This log entry collects the Fermi velocity and density of states near the Fermi level of 18 crystals that contain copper, calculated at the r2SCAN+rVV10 level in VASP. No relaxation was part of these runs. The structures had already been relaxed with PBEsol. For reference, the mean atomic mass is read off the formula rather than calculated.

```
crystal                mean Fermi velocity (×10⁵ m/s)  DOS within 0.2 eV of the Fermi level (states/eV per atom)  mean atomic mass (u)
TiCuO2 (R-3m)                                   3.014                                                      0.560                  35.9
ZnCuO2 (P3m1)                                   2.260                                                      0.631                  40.2
AlCo2Cu (P4/mmm)                                2.988                                                      0.805                  52.1
TiCu (P4/nmm)                                   4.045                                                      0.566                  55.7
CoCu (Cmmm)                                     4.530                                                      0.631                  61.2
ZnCu (R-3m)                                    12.104                                                      0.259                  64.5
Ni2CuRu (R3m)                                   3.223                                                      1.071                  70.5
CoNiCuSn (F-43m)                                4.711                                                      0.645                  75.0
GaCu2Ag (F-43m)                                12.713                                                      0.255                  76.2
AlCoCuW (P4mm)                                  4.095                                                      0.487                  83.3
AlNiCuIr (P4mm)                                 3.321                                                      0.636                  85.4
NiCuPdSn (F-43m)                                7.443                                                      0.473                  86.8
InCu2Ag (F-43m)                                13.478                                                      0.254                  87.4
InNiCuSn (F-43m)                                7.326                                                      0.483                  88.9
Cu3Pt (C2/m)                                    7.164                                                      0.338                  96.4
GaCuPt (half-Heusler)                           9.601                                                      0.394                 109.4
NiCuAuSn (F-43m)                                7.577                                                      0.436                 109.5
AlCuRe2 (Pmmm)                                  4.804                                                      0.817                 115.7
```

- Of all entries, InCu2Ag comes out with the highest Fermi velocity (13.478 ×10⁵ m/s) and ZnCuO2 with the lowest Fermi velocity (2.260 ×10⁵ m/s).
- Crystals with a higher Fermi velocity tend to have a lower density of states near the Fermi level, though not in every case.
- An exception is AlCuRe2 against TiCuO2. Its Fermi velocity is higher (4.804 ×10⁵ m/s against 3.014 ×10⁵ m/s), yet its density of states near the Fermi level is higher (0.817 states/eV per atom against 0.560 states/eV per atom).
- Mean Fermi velocity: 3.802 ×10⁵ m/s for the 4 crystals that contain aluminium, 7.085 ×10⁵ m/s for all others.